### Results for crystals of space group P2_1/c that contain selenium: density, Poisson's ratio, lattice parameter a and shear modulus

Below are the density, Poisson's ratio, lattice parameter a and shear modulus of 6 crystals of space group P2_1/c that contain selenium. All values were calculated at the PET-OMAD-S level with UPET.

| crystal | density (g/cm³) | Poisson's ratio | a (Å) | shear modulus (GPa) |
|---|---|---|---|---|
| WSe3 | 7.9 | 0.3095 | 6.249 | 25.0 |
| PdSeS | 6.0 | 0.2793 | 5.659 | 19.5 |
| TaInSe2S2 | 6.8 | 0.2768 | 6.293 | 40.0 |
| ZrSe2 | 6.1 | 0.2473 | 6.226 | 34.4 |
| MgBeSe4 | 5.0 | 0.2358 | 6.123 | 41.5 |
| HfSe2 | 8.4 | 0.2307 | 6.196 | 39.0 |

Of the crystals listed, MgBeSe4 has the highest shear modulus, at 41.5 GPa, while PdSeS has the lowest, at 19.5 GPa. On the whole, the shear modulus runs against the Poisson's ratio: where the Poisson's ratio is higher, the shear modulus is usually lower. One departure from the trend: WSe3 has a higher Poisson's ratio than PdSeS (0.3095 versus 0.2793), while its shear modulus is higher (25.0 GPa versus 19.5 GPa). For PdSeS the Poisson's ratio is 0.2793, and for TaInSe2S2 it is 0.2768, so the two are close. Their shear moduli, however, are 19.5 GPa and 40.0 GPa.